**Computed net spin moments per atom for a set of crystals that contain zirconium**

Below we give the net spin moments per atom for 12 crystals that contain zirconium, as calculated with HSE06 in VASP 6.6.1. The geometries stem from an earlier relaxation at the PBEsol level. The mean atomic mass does not come from the calculations but follows directly from the formula.

| crystal | structure | mean atomic mass (u) | net moment per atom (μB) |
|---|---|---|---|
| ZrHfVSe6 | P3m1 | 88.28 | 0.216 |
| ZrHfCrN3 | P3m1 | 60.62 | 0.000 |
| Zr2HfVN4 | Pmm2 | 58.49 | 0.273 |
| ZrHfWMoO8 | P2 | 56.46 | 0.167 |
| Zr2HfVS8 | C222 | 55.70 | 0.083 |
| ZrHfV2S8 | P1 | 52.34 | 0.167 |
| ZrCuWO6 | P4_2nm | 48.29 | 0.111 |
| ZrHfTiMoO8 | P2 | 45.13 | 0.167 |
| ZrVS4 | Pc | 45.07 | 0.167 |
| BaZrFe2O6 | R3 | 43.62 | 0.000 |
| ZrCrN2 | P4/mmm | 42.81 | 0.745 |
| ZrCrN2 | P-6m2 | 42.81 | 0.507 |

With almost equal mean atomic mass, 43.62 u for BaZrFe2O6 and 42.81 u for ZrCrN2 (P-6m2), the two crystals still differ clearly in net spin moment per atom: 0.000 μB against 0.507 μB. The mean atomic mass and the net spin moment per atom show no clear relation in this table. Averaged over the 3 crystals that contain chromium, the net spin moment per atom is 0.417 μB. The other crystals give a mean of 0.150 μB.